**Minimum direct gap and electron affinity of films with (100) faces**

In this table, 14 films with (100) faces appear with their minimum direct gap and electron affinity. None of the numbers were measured. All were calculated with PBE in CP2K. Before these calculations, the crystal structures had been relaxed with r2SCAN.

\begin{tabular}{lrrrr}
\hline
crystal & crystal structure & film & minimum direct gap (eV) & electron affinity (eV) \\
\hline
BaClF(100) & P4/nmm & 8.7 Å & 5.13 & 1.18 \\
Al2O3(100) & C2/m & 11.6 Å & 4.71 & 2.51 \\
HfO2(100) & C2/m & 6.3 Å & 3.17 & 2.47 \\
Si5Ge(100) & Imm2 & 3.9 Å, H-capped & 2.24 & 2.84 \\
ScIn2N3(100) & Cmc2\_1 & 10.7 Å & 1.38 & 4.24 \\
Sc2GaN3(100) & Cmc2\_1 & 16.1 Å & 1.17 & 1.74 \\
YScN2(100) & P4/nmm & 6.7 Å & 1.08 & 2.12 \\
Al2BAsP2(100) & Imm2 & 9.2 Å & 1.06 & 4.54 \\
AlIn2As3(100) & I-4m2 & 10.5 Å & 0.89 & 4.14 \\
AlGa2As3(100) & Imm2 & 6.0 Å & 0.80 & 4.81 \\
GaIn3Te4(100) & I-42m & 8.3 Å & 0.66 & 4.54 \\
Hg3Te2Se(100) & I-4m2 & 6.8 Å & 0.61 & 4.29 \\
KMgBi(100) & P4/nmm & 12.2 Å & 0.40 & 3.14 \\
GaInSb2(100) & Pmn2\_1 & 6.7 Å & 0.34 & 4.32 \\
\hline
\end{tabular}

At the top end of the electron affinity range stands AlGa2As3(100) with 4.81 eV. The bottom end is BaClF(100) with 1.18 eV. On the whole, minimum direct gap and electron affinity move in opposite directions: where the minimum direct gap is larger, the electron affinity tends to be smaller. For Al2BAsP2(100) and KMgBi(100) the tendency is reversed: minimum direct gap 1.06 eV against 0.40 eV, electron affinity 4.54 eV against 3.14 eV, so Al2BAsP2(100) has the larger minimum direct gap but the larger electron affinity. With a minimum direct gap of 4.71 eV against 1.17 eV for Sc2GaN3(100), Al2O3(100) has the larger minimum direct gap of the two. Here too the tendency fails, since the electron affinity of Al2O3(100) (2.51 eV) is larger than that of Sc2GaN3(100) (1.74 eV). Of the entries, 3 contain arsenic. Their mean electron affinity is 4.50 eV, while the remaining crystals average 3.04 eV.